### Crystals that contain silicon: density, density of states near the Fermi level and volume per atom

Using PBEsol as implemented in VASP 6.6.1, the density, density of states near the Fermi level and volume per atom of 13 crystals that contain silicon were calculated. The results are shown below.

| crystal | structure | density (g/cm³) | DOS within 0.2 eV of the Fermi level (states/eV per atom) | volume per atom (Å³) |
|---|---|---|---|---|
| CuSiC | half-Heusler | 4.9 | 0.49 | 11.706 |
| HfW3Si4 | Pmm2 | 11.5 | 0.41 | 15.184 |
| V2Co3PtSi2 | Pm | 9.2 | 0.70 | 11.979 |
| Ni3PtSiGe3 | Pm | 9.4 | 0.33 | 13.613 |
| Ti4AlSi3 | I4/mmm | 4.4 | 0.56 | 14.337 |
| TiMoSi2 | Pmm2 | 5.8 | 0.46 | 14.299 |
| VPt2Si | P2_1/m | 13.5 | 0.73 | 14.403 |
| ZrV2Si2 | I4/mmm | 5.5 | 0.54 | 14.937 |
| Pd2Pt2SiGe | P-6m2 | 13.5 | 0.57 | 14.428 |
| CoPtMo2Si2 | R-3m | 8.8 | 0.83 | 15.702 |
| Ti2NiSi6 | I4/mmm | 4.0 | 0.47 | 14.961 |
| MoSi | Cmmm | 7.3 | 0.70 | 14.088 |
| Cr3SiP | P-42_1m | 5.4 | 0.63 | 13.122 |

The volume per atom is largest for CoPtMo2Si2 and smallest for CuSiC, with values of 15.702 Å³ and 11.706 Å³. For the crystals listed, the volume per atom and the density appear to be unrelated in any clear way. Mean atomic mass divided by volume per atom gives the density. For mass in u and volume in Å³, a factor of 1.6605 yields g/cm³.